### Results for films that contain nickel: density of states near the Fermi level and work function

For 15 films that contain nickel, the table gives the density of states near the Fermi level and work function, all calculated in GPAW 26.7.0 at the r2SCAN level. The structures used here come from an earlier relaxation with PBE.

| crystal | crystal structure | film | DOS within 0.2 eV of the Fermi level (states/eV per atom) | work function (eV) |
|---|---|---|---|---|
| NiAgRu2(101) | – | 8 Å, Ag at the surface | 1.27 | 4.5 |
| BaNiS2(100) | P4/nmm | 6.6 Å | 0.75 | 4.0 |
| NiIrGe2(100) | Pmn2_1 | 7.3 Å | 0.58 | 4.8 |
| Ni2SiGe(010) | Pmc2_1 | 17.3 Å | 0.42 | 4.4 |
| ZnNi(110) | P4/mmm | 9.6 Å | 0.42 | 4.5 |
| NbAl2Ni(100) | I-4m2 | 5.7 Å | 0.66 | 4.3 |
| NiSi(100) | Pnma | 10.3 Å | 0.38 | 4.9 |
| NiRu(101) | – | 8 Å, Ni at the surface | 1.32 | 5.2 |
| NiRuSi4(100) | C2/m | 6.3 Å | 0.47 | 5.1 |
| Al3NiAg2(110) | P4/mmm | 6.3 Å | 0.31 | 4.6 |
| Ni2RuSi6(100) | I4/mmm | 7.8 Å | 0.40 | 4.8 |
| KNiS2(001) | C2/c | 10.2 Å | 0.73 | 5.0 |
| Al5Ni3Cu2(110) | P4/mmm | 6.2 Å | 0.44 | 4.8 |
| NiSi2(111) | fluorite | 15.7 Å | 0.31 | 4.7 |
| HfNi4Si2Ge(001) | – | 12 Å, Hf at the surface | 0.47 | 3.4 |

At 5.2 eV, the work function of NiRu(101) is the largest work function here. The smallest work function is that of HfNi4Si2Ge(001), at 3.4 eV. The work function doesn't follow the density of states near the Fermi level in any obvious pattern across this table. The mean work function is 4.2 eV across the 3 crystals that contain germanium, compared with 4.7 eV across the others.